Here the calculated elastic constant C13, elastic constant C11 and Young's modulus are shown for 9 crystals that contain rhenium. The values come from PET-OMat-S calculations carried out in UPET 0.3.1.

| crystal | C13 (GPa) | C11 (GPa) | Young's modulus (GPa) |
|---|---|---|---|
| Co3Pt2Re3 (P-6m2) | 153.1 | 426.1 | 300.7 |
| ReW2O9 (P4/mmm) | 39.0 | 601.0 | 322.2 |
| ReW3 (P4/mmm) | 222.0 | 489.1 | 356.4 |
| ReMoO6 (P4mm) | 103.1 | 345.3 | 221.4 |
| ScRe5Sn2C2 (I4/mmm) | 128.2 | 355.8 | 192.5 |
| V3Pt2Re3 (P-6m2) | 195.9 | 305.4 | 156.3 |
| RuRe (P3m1) | 186.0 | 500.8 | 404.8 |
| GaAuRe2 (P4/mmm) | 198.1 | 273.3 | 223.4 |
| NiPt2Re (P4/mmm) | 239.7 | 333.9 | 213.9 |

At 601.0 GPa, the elastic constant C11 of ReW2O9 is the highest in this set, while GaAuRe2 has the lowest elastic constant C11, 273.3 GPa. Across most of the table, the crystals with a higher elastic constant C11 are also the ones with a higher Young's modulus. GaAuRe2 and ScRe5Sn2C2 are one counterexample. The elastic constant C11 of ScRe5Sn2C2 (355.8 GPa) is higher than that of GaAuRe2 (273.3 GPa), but the Young's modulus of ScRe5Sn2C2 (192.5 GPa) is lower than that of GaAuRe2 (223.4 GPa).